**Results for sheets that contain tin: ionisation energy, layer spacing, electron affinity and mean nearest-neighbour distance**

The table lists 6 sheets that contain tin with their ionisation energy, layer spacing, electron affinity and mean nearest-neighbour distance. All values were calculated with PBE+D3 in CP2K.

\begin{tabular}{lrrrrr}
\hline
crystal & form & ionisation energy (eV) & layer spacing (Å) & electron affinity (eV) & mean nearest-neighbour distance (Å) \\
\hline
BaSnF4 & 2 layers & 5.595 & 10.817 & 2.1 & 2.37 \\
ZnSn2O3 & 2 layers & 4.227 & 4.104 & 3.0 & 2.11 \\
SnO & 4 layers & 4.260 & 4.857 & 3.8 & 2.27 \\
SnSe2 & 3 layers & 6.026 & 6.162 & 5.4 & 2.76 \\
ZnSnBr6 & 3 layers & 7.215 & 6.274 & 5.6 & 2.65 \\
SnS2 & 4 layers & 6.822 & 5.845 & 5.6 & 2.61 \\
\hline
\end{tabular}

The electron affinity and the ionisation energy tend to rise together. A larger electron affinity usually comes with a higher ionisation energy. An exception to the trend: ZnSn2O3 has a larger electron affinity than BaSnF4 (3.0 eV against 2.1 eV), but a lower ionisation energy (4.227 eV against 5.595 eV).